Using r2SCAN as implemented in GPAW 26.7.0, we computed the band gap and effective electron mass of 6 crystals that contain arsenic, and the table shows them side by side. Unlike the other columns, the mean atomic mass comes straight from the formula rather than from the calculations.

| crystal | structure | band gap (eV) | electron mass (mₑ) | mean atomic mass (u) |
|---|---|---|---|---|
| Al2In3As5 | Cm | 0.93 | 0.07 | 77.3 |
| LiAsF6 | R-3 | 6.44 | 1.18 | 24.5 |
| Al3InAs4 | Amm2 | 1.58 | 0.31 | 61.9 |
| KHf2AsO6 | Amm2 | 3.80 | 1.24 | 56.7 |
| Cs3As2I9 | P-3m1 | 1.54 | 0.27 | 120.8 |
| Ca2AsF | P-3m1 | 0.35 | 0.17 | 43.5 |

Where the band gap is larger, the effective electron mass is usually larger too. Al2In3As5 and Ca2AsF do not fit the pattern. The band gap of Al2In3As5, 0.93 eV, is larger than that of Ca2AsF, 0.35 eV, but its effective electron mass is smaller: 0.07 mₑ versus 0.17 mₑ.